# Band gap, lattice parameter b and effective hole mass for a set of crystals of space group P1 that contain nitrogen

The band gap, lattice parameter b and effective hole mass given here for 6 crystals of space group P1 that contain nitrogen came from PBEsol calculations run in GPAW 26.7.0.

\begin{tabular}{lrrr}
\hline
crystal & band gap (eV) & b (Å) & hole mass (mₑ) \\
\hline
Zn4Si2GeSnN8 & 1.9 & 5.4300 & 0.6 \\
ZrTiSi2N4O2 & 2.8 & 5.4896 & 1.8 \\
Zn4SiGeSn2N8 & 1.2 & 5.5929 & 0.4 \\
Al3InB2N6 & 3.2 & 5.2050 & 0.9 \\
SiGe2CN4O2 & 3.5 & 5.1288 & 1.6 \\
HfSi2Ge2SnN8 & 1.5 & 5.8429 & 2.0 \\
\hline
\end{tabular}

Where the band gap was larger, the lattice parameter b was mostly smaller. An example that did not follow was ZrTiSi2N4O2 against Zn4Si2GeSnN8. The band gap was 2.8 eV for ZrTiSi2N4O2 and 1.9 eV for Zn4Si2GeSnN8, yet the lattice parameter b of ZrTiSi2N4O2 (5.4896 Å) was larger than that of Zn4Si2GeSnN8 (5.4300 Å).